Below are Young's modulus, bulk modulus and volume per atom for 9 crystals that contain niobium. The values come from SevenNet-0 calculations run in SevenNet 0.13.0. The mean atomic mass is not a calculated result. It follows from the formula.

```
crystal           Young's modulus (GPa)  mean atomic mass (u)  bulk modulus (GPa)  volume per atom (Å³)
TiNbSi4 (Amm2)                   112.23                 42.19               145.4                  14.8
HfTa4NbN6 (Cm)                   289.86                 89.94               314.8                  11.0
Ta2NbMoO8 (P-1)                  169.40                 56.56               199.4                  12.4
TiNb2Al5Co4 (Pm)                 125.32                 50.36               151.6                  14.0
NbSiC2 (P-4m2)                   135.73                 36.25               161.2                  12.4
Zr3Nb3Hg2 (R-3)                   52.75                119.20               109.9                  20.4
NbV5Ga2 (P-4m2)                  150.92                 60.88               176.2                  14.4
TiNbSi3Ge (C2)                   151.00                 49.61               140.2                  15.0
Nb5VPt2 (P-4m2)                  110.08                113.20               198.2                  17.1
```

HfTa4NbN6 has the highest Young's modulus in the table, 289.86 GPa. Zr3Nb3Hg2 has the lowest, 52.75 GPa. The table shows a tendency: a higher Young's modulus goes mostly with a smaller volume per atom. The tendency does not always hold. For TiNbSi3Ge, the Young's modulus is higher than for TiNb2Al5Co4 (151.00 GPa against 125.32 GPa), and still its volume per atom is larger (15.0 Å³ against 14.0 Å³).